Crystals of space group P4/mmm compared by elastic constant C44, elastic constant C13 and formation energy

The table lists the elastic constant C44, elastic constant C13 and formation energy of 19 crystals of space group P4/mmm, all calculated with MACE-MPA-0 in MACE.

\begin{tabular}{lrrr}
\hline
crystal & C44 (GPa) & C13 (GPa) & formation energy (eV/atom) \\
\hline
InAuO & 1.0 & 84.1 & -0.0301 \\
KLaRu2Se6 & 6.6 & 52.8 & -0.6949 \\
Ba3ZnP2Se & 12.4 & 17.3 & -1.2013 \\
Na6BiAs & 21.5 & 18.9 & -0.3546 \\
LiMgH2 & 22.7 & 15.6 & -0.0649 \\
CaCuO2 & 40.7 & 37.5 & -1.9183 \\
Al4NiCu & 46.6 & 67.1 & -0.2179 \\
CsYHf2O6 & 62.2 & 95.2 & -3.2506 \\
Hf2ZnPd & 63.2 & 98.5 & -0.4107 \\
Sr2NbGaO6 & 79.4 & 88.6 & -2.7727 \\
La2TiGaO6 & 82.0 & 139.7 & -3.0727 \\
MnCo2Ni2W5 & 84.8 & 201.7 & 0.2015 \\
AlInNi2 & 85.4 & 134.7 & -0.2888 \\
NbWMo2 & 89.4 & 180.3 & -0.0946 \\
HfAl2GeO6 & 99.3 & 132.4 & -2.4993 \\
LiGaO2 & 138.9 & 96.1 & -1.9412 \\
NbVC2 & 142.6 & 134.8 & -0.4593 \\
FePdIr6 & 192.6 & 231.2 & 0.0532 \\
FePtIr6 & 207.4 & 244.5 & 0.0197 \\
\hline
\end{tabular}

The highest elastic constant C44 belongs to FePtIr6 (207.4 GPa) and the lowest to InAuO (1.0 GPa). Crystals with a higher elastic constant C44 tend to have a higher elastic constant C13 as well. LiGaO2 and La2TiGaO6 provide a counterexample. The elastic constant C44 of LiGaO2 is higher (138.9 GPa against 82.0 GPa), but the elastic constant C13 of LiGaO2 is lower (96.1 GPa against 139.7 GPa).